# Longitudinal speed of sound and birefringence of crystals that contain aluminium

The values in this table were calculated, not taken from elsewhere: longitudinal speed of sound and birefringence for 13 crystals that contain aluminium, from PBEsol runs in VASP.

```
crystal                longitudinal speed of sound (km/s)  birefringence, extraordinary less ordinary index
AlInF6 (R-3)                                          4.2                                              0.01
Mg2AlAgSe4 (I-42m)                                    4.3                                             -0.06
TaAlPt (half-Heusler)                                 5.0                                              0.00
GaAl3As4 (P-43m)                                      5.5                                              0.00
Mg2AlCuS4 (I-42m)                                     6.1                                             -0.08
Lu2ScAlO6 (R3)                                        6.2                                             -0.07
RbAlO2 (Fd-3m)                                        6.4                                              0.00
AlGa2InO6 (P-3m1)                                     7.1                                              0.01
AlInO3 (R3m)                                          7.4                                             -0.07
LuAl3O6 (R3)                                          7.5                                             -0.03
Al3InN4 (P-43m)                                       8.3                                              0.00
BeAl2SiN4 (I-42m)                                    11.0                                              0.00
AlB5N6 (P31m)                                        14.3                                              0.02
```

In this table the birefringence and the longitudinal speed of sound showed no clear relation. I split the table into the 3 crystals that contain nitrogen and the remainder. The mean longitudinal speed of sound was 11.2 km/s for the first group and 6.0 km/s for the second.